Here are 12 films that contain tellurium together with their minimum direct gap and ionisation energy. These values are calculated, not measured: the method is PBEsol, and the program is VASP.

\begin{tabular}{lrrrr}
\hline
crystal & crystal structure & film & minimum direct gap (eV) & ionisation energy (eV) \\
\hline
Pb2TeSe(110) & Pmc2\_1 & 12.7 Å & 0.609 & 4.534 \\
CdHgTeS(11-20) & P3m1 & 6.5 Å & 1.479 & 5.478 \\
Zn6TeSe3S2(100) & C2 & 17.9 Å & 1.522 & 5.473 \\
Sn4Pb2Te3Se3(110) & P2/m & 11.3 Å & 0.216 & 4.557 \\
BeTe(110) & zinc blende & 6.0 Å & 1.730 & 5.443 \\
Ta3In3Te4O8(001) & – & 8 Å, Te at the surface & 0.666 & 4.754 \\
CdHg4Te5(11-20) & R3m & 6.9 Å & 0.857 & 4.960 \\
Zn2CdHg3Te6(010) & Cm & 13.4 Å & 0.947 & 5.109 \\
CdSiTeC(11-20) & P3m1 & 3.9 Å & 1.504 & 5.266 \\
HgTe(110) & zinc blende & 11.6 Å & 0.376 & 4.829 \\
In4Te3O3(010) & Cm & 8.3 Å & 0.897 & 5.491 \\
Cd4Te2SeS(010) & Cm & 4.4 Å & 1.999 & 5.609 \\
\hline
\end{tabular}

- If we sort by ionisation energy, Cd4Te2SeS(010) comes out on top with 5.609 eV and Pb2TeSe(110) ends up last with 4.534 eV.
- In most rows, the minimum direct gap is larger when the ionisation energy is higher. This is a tendency rather than a strict rule.
- Compare In4Te3O3(010) and BeTe(110). In4Te3O3(010) has the higher ionisation energy, 5.491 eV against 5.443 eV. But its minimum direct gap, 0.897 eV, is smaller than the 1.730 eV of BeTe(110).